## Distance to the site's neighbours and change in volume per atom computed for point defects in crystals that contain germanium

We calculated the distance to the site's neighbours and change in volume per atom of 6 point defects in crystals that contain germanium with PBE, using GPAW. The results are listed below.

| crystal | crystal structure | defect | mean distance to neighbours (Å) | change in volume (%) |
|---|---|---|---|---|
| Si7GeSn2 | Cm | 14.3% B | 2.186 | -8.4 |
| Ge3Sn | P6_3mc | 25% Al | 2.544 | -2.4 |
| Ge | P6_3/mmc | 12.5% P | 2.432 | -1.3 |
| Ge5Sn3 | P3m1 | 8.33% In | 2.682 | 0.0 |
| Si2Ge3Sn | Imm2 | Sb-doped, +2.4% biaxial strain in the (001) plane, cell of 30 atoms | 2.731 | 0.8 |
| GeSn | wurtzite | 5.56% Sb | 2.881 | 1.9 |

- There is a tendency for the change in volume per atom to be larger when the distance to the site's neighbours is larger.
- Ge3Sn with 25% Al and Ge with 12.5% P run counter to this tendency. The distance to the site's neighbours of Ge3Sn with 25% Al (2.544 Å) exceeds that of Ge with 12.5% P (2.432 Å), whereas the change in volume per atom of Ge3Sn with 25% Al (-2.4 %) is smaller than that of Ge with 12.5% P (-1.3 %).
- GeSn with 5.56% Sb has the largest change in volume per atom in the table, 1.9 %, and Si7GeSn2 with 14.3% B has the smallest change in volume per atom, -8.4 %.